Computed values of substitution energy, distance to the site's neighbours and change in volume per atom for silver-doped crystals

This table records the substitution energy, distance to the site's neighbours and change in volume per atom calculated for 7 silver-doped crystals. UPET was used with PET-OMat-S+D3(BJ) throughout.

```
crystal     crystal structure                      defect  substitution energy (eV)  mean distance to neighbours (Å)  change in volume (%)
ZnHgS2                   P3m1  Ag-doped, cell of 36 atoms                       0.6                            2.454                  -0.7
ZnCdTeSe                  R3m  Ag-doped, cell of 28 atoms                       0.8                            2.710                   0.3
Zn2In2S5                  R3m  Ag-doped, cell of 36 atoms                       1.2                            2.469                   0.7
Mg3Zn5O8                   Cm  Ag-doped, cell of 32 atoms                       3.8                            2.237                   1.8
MgCl2               CdI2 type  Ag-doped, cell of 27 atoms                       4.8                            2.618                   1.1
GaN               zinc blende  Ag-doped, cell of 32 atoms                       5.6                            2.172                   2.0
MgZnGeSnO6                 R3  Ag-doped, cell of 40 atoms                       6.8                            2.280                   2.4
```

In most cases, a larger change in volume per atom went with a higher substitution energy. Ag-doped Mg3Zn5O8 and Ag-doped MgCl2 went against this. With a change in volume per atom of 1.8 %, Ag-doped Mg3Zn5O8 exceeded Ag-doped MgCl2, at 1.1 %, yet the substitution energy of Ag-doped Mg3Zn5O8 was 3.8 eV and thus lower than the 4.8 eV of Ag-doped MgCl2. Averaged over the 3 crystals that contain magnesium, the substitution energy was 5.1 eV. For the rest it was 2.0 eV. The defects carried no charge. Their energies referred to exchange of atoms with the pure elements.